## On the mean nearest-neighbour distance and density of crystals of space group C2/m that contain oxygen

Calculations with MACE-MPA-0 in MACE were made for 16 crystals of space group C2/m that contain oxygen, and the mean nearest-neighbour distance and density obtained from them are listed below. No calculation was needed for the mean atomic mass, which was obtained from the formula of each crystal.

```
crystal       mean nearest-neighbour distance (Å)  mean atomic mass (u)  density (g/cm³)
TaNO                                         1.96                    70              8.4
CaMg2Hg3O6                                   2.06                    66              7.2
KLaHf2O6                                     2.10                    63              5.5
La4NiPdO8                                    2.14                    61              6.7
Zr2N2O                                       2.16                    45              6.0
NbInO4                                       1.97                    45              5.1
In2Ge2O7                                     1.84                    44              5.5
KTi2BiO6                                     2.00                    44              4.3
HfGe3O8                                      1.93                    44              7.0
Co4NiPdGe2O8                                 1.97                    42              6.4
NbNO                                         1.95                    41              4.8
BaSnP2O8                                     1.69                    37              4.1
Na2CrInO4                                    2.17                    35              4.8
MgTiCu2O4                                    1.89                    33              4.7
Mg9ZnCd2O12                                  2.14                    29              4.7
NaFeO2                                       2.17                    28              4.1
```

Between the mean atomic mass and the mean nearest-neighbour distance, no clear relation could be made out for these crystals.